# Table of volume per atom and minimum direct gap for crystals of space group Pmmm

The volume per atom and minimum direct gap of 8 crystals of space group Pmmm are tabulated below. I obtained them from calculations with PBE, carried out in VASP 6.6.1.

| crystal | volume per atom (Å³) | minimum direct gap (eV) |
|---|---|---|
| SiSn3O8 | 11.49 | 0.83 |
| ZrTiO4 | 11.94 | 1.87 |
| Sc3GaN4 | 11.16 | 0.52 |
| K2SnPbICl5 | 38.73 | 1.09 |
| Ba3HfF10 | 15.99 | 5.32 |
| BaSrHfTiO6 | 13.59 | 2.41 |
| Sc6AlInN8 | 11.40 | 0.52 |
| KNaNbSbO6 | 12.72 | 2.04 |

Sorting the table by minimum direct gap puts most crystals in a similar order by volume per atom, so a larger minimum direct gap usually means a larger volume per atom. I find that BaSrHfTiO6 and K2SnPbICl5 break the tendency. BaSrHfTiO6 has the larger minimum direct gap (2.41 eV to 1.09 eV), while its volume per atom, 13.59 Å³, is smaller than that of K2SnPbICl5, 38.73 Å³.